### Survey of crystals of space group P3m1: volume per atom and band gap

Calculations with PBE+D4 in VASP 6.6.1 give the volume per atom and band gap of the 10 crystals of space group P3m1 listed below. Unlike the other columns, the mean atomic mass comes from the chemical formula, not from the calculations.

| crystal | mean atomic mass (u) | volume per atom (Å³) | band gap (eV) |
|---|---|---|---|
| Ga3InSe4 | 79.98 | 25.4 | 0.60 |
| Zn2Cd2SeS3 | 66.34 | 23.1 | 1.16 |
| AlBN2 | 16.45 | 8.3 | 4.19 |
| Ga3InS4 | 56.53 | 22.3 | 1.28 |
| Zn2BrCl3 | 52.84 | 22.4 | 3.21 |
| AlIn2Sb3 | 103.65 | 32.9 | 0.15 |
| Ga3InTe4 | 104.30 | 30.8 | 0.00 |
| Cu2SbBr | 82.19 | 23.4 | 0.00 |
| Zn3CdTe4 | 102.37 | 29.8 | 0.92 |
| Bi2Sb4Te5Se | 135.16 | 31.1 | 0.00 |

There is a tendency for the volume per atom to be larger in crystals whose mean atomic mass is higher. Compare Ga3InS4 with Zn2BrCl3: a higher mean atomic mass for Ga3InS4 (56.53 u against 52.84 u) comes with a smaller volume per atom (22.3 Å³ against 22.4 Å³). A mean volume per atom of 30.6 Å³ holds for the 3 crystals that contain tellurium, against 22.5 Å³ for the rest. In the series Ga3InS4 22.3 Å³, Ga3InSe4 25.4 Å³, Ga3InTe4 30.8 Å³, only one element changes, moving down its group, and each step raises the volume per atom. Compared with measured band gaps, those from PBE+D4 are usually too small.